This page collects calculated values of density of states near the Fermi level and distance to the site's neighbours for 6 point defects in crystals that contain copper. All calculations were carried out in CP2K with PBE.

```
crystal  crystal structure                                                                defect  DOS within 0.4 eV of the Fermi level (states/eV per atom)  mean distance to neighbours (Å)
Al2Cu                P-3m1                                            Sn-doped, cell of 27 atoms                                                      0.271                             2.92
TiAl4Cu               Cmmm                                            Fe-doped, cell of 24 atoms                                                      0.503                             2.59
Al4CuIr               I422                                            Ni-doped, cell of 24 atoms                                                      0.395                             2.53
CuTe                     –                                                         25% Cl, sheet                                                      0.562                             2.45
CoCuSi4               R-3m  As-doped, +4.5% biaxial strain in the (0001) plane, cell of 24 atoms                                                      0.334                             2.68
Ti2CuS4             spinel                                            Ga-doped, cell of 28 atoms                                                      0.581                             2.31
```

Of all entries, Ga-doped Ti2CuS4 shows the highest density of states near the Fermi level (0.581 states/eV per atom). At the other end stands Sn-doped Al2Cu, with 0.271 states/eV per atom. Crystals with a higher density of states near the Fermi level tend to have a smaller distance to the site's neighbours, although the trend is not without exceptions. A case that does not fit is the comparison of Fe-doped TiAl4Cu (density of states near the Fermi level 0.503 states/eV per atom, distance to the site's neighbours 2.59 Å) with Ni-doped Al4CuIr (density of states near the Fermi level 0.395 states/eV per atom, distance to the site's neighbours 2.53 Å), where the higher density of states near the Fermi level is accompanied by a larger distance to the site's neighbours.